### Computed values for crystals that contain bromine: volume per atom and maximum zone-centre phonon frequency without LO shift

This table gives 16 crystals that contain bromine and their volume per atom and maximum zone-centre phonon frequency without LO shift. All values come from LDA calculations run in VASP.

| crystal | structure | volume per atom (Å³) | max. phonon at Γ, no LO shift (cm⁻¹) |
|---|---|---|---|
| RbBr | CsCl type | 31.34 | 88.78 |
| Zn2AsBr | R3m | 23.62 | 267.74 |
| Cs2Nb2I3Br3 | Amm2 | 32.40 | 293.64 |
| Cs2Sn2Br3Cl3 | Cm | 34.11 | 211.91 |
| MoAsBr | R3m | 19.27 | 311.81 |
| CsSnI2Br | P4/mmm | 41.77 | 79.86 |
| Cs2SnI5Br | I4mm | 38.96 | 184.46 |
| CsBa2PBr2 | P-6m2 | 36.66 | 240.09 |
| RbPbIBrCl | Pmmm | 39.52 | 165.40 |
| Li3BrO | Pm-3m | 11.70 | 509.19 |
| Y3C2Br | P-3m1 | 18.48 | 548.15 |
| Cd2AsBr | R3m | 29.06 | 217.84 |
| Cs2ZrI5Br | I4mm | 38.66 | 219.25 |
| Cs2Pb2Br3Cl3 | Cm | 36.42 | 224.78 |
| Sr4GeBr4 | P-43m | 38.12 | 163.61 |
| Mg4GeBr4 | P-43m | 28.13 | 274.09 |

The volume per atom of CsSnI2Br is 41.77 Å³. This is the largest value in the table. The volume per atom of Li3BrO is the smallest, at 11.70 Å³. The table shows a tendency. The larger the volume per atom, the lower the maximum zone-centre phonon frequency without LO shift, in most cases. Cs2ZrI5Br goes against this tendency when set beside RbBr. Its volume per atom is larger (38.66 Å³ against 31.34 Å³). Its maximum zone-centre phonon frequency without LO shift is higher (219.25 cm⁻¹ against 88.78 cm⁻¹). The mean volume per atom is 37.00 Å³ for the 7 crystals that contain caesium. It is 26.58 Å³ for the rest. Measured volumes are usually slightly larger than those from LDA. The calculated densities are thus slightly too high.